# Point defects in crystals that contain lead compared by maximum gap near the Fermi level and substitution energy

Each row of the table is one of 14 point defects in crystals that contain lead, and the columns give the maximum gap near the Fermi level and substitution energy. These values were obtained by calculation with r2SCAN in VASP 6.6.1.

\begin{tabular}{lrrrr}
\hline
crystal & crystal structure & defect & max. gap near the Fermi level (eV) & substitution energy (eV) \\
\hline
PbS & rock salt & Ni-doped, cell of 32 atoms & 0.403 & 1.497 \\
PbTiO3 & P4mm & Lu-doped, cell of 40 atoms & 2.285 & 1.602 \\
Pb5Te3Se2 & R-3m & In-doped, cell of 30 atoms & 0.354 & 0.698 \\
Ba2HfPbO6 & Fm-3m & Ta-doped, cell of 40 atoms & 2.468 & -6.606 \\
GaPbBO4 & Pnma & Ge-doped, cell of 28 atoms & 2.730 & 2.264 \\
PbTe & rock salt & Au-doped, cell of 32 atoms & 0.669 & 2.122 \\
PbSbS2Br & C2/m & P-doped, cell of 30 atoms & 1.041 & 1.792 \\
PbSe & rock salt & Ru-doped, cell of 54 atoms & 0.520 & 2.998 \\
PbF2 & fluorite & Ba-doped, cell of 24 atoms & 5.125 & -4.814 \\
SnPb2TeSe2 & Immm & Ga-doped, cell of 30 atoms & 0.319 & 0.240 \\
Mg2Pb4Se3S3 & Cm & As-doped, cell of 24 atoms & 0.555 & 1.810 \\
MgPbTeSe & R3m & Ga-doped, cell of 28 atoms & 0.597 & 0.986 \\
Pb6Te5Se & P-3m1 & Bi-doped, cell of 36 atoms & 0.834 & 1.351 \\
Pb3SeS2 & I4/mmm & P-doped, cell of 30 atoms & 0.589 & 2.033 \\
\hline
\end{tabular}

For substitution energy, the table runs from -6.606 eV for Ta-doped Ba2HfPbO6 up to 2.998 eV for Ru-doped PbSe. Plotting maximum gap near the Fermi level against substitution energy for these crystals would give no clear trend.

These are neutral defects. Their energies are for exchanging atoms with the pure elements.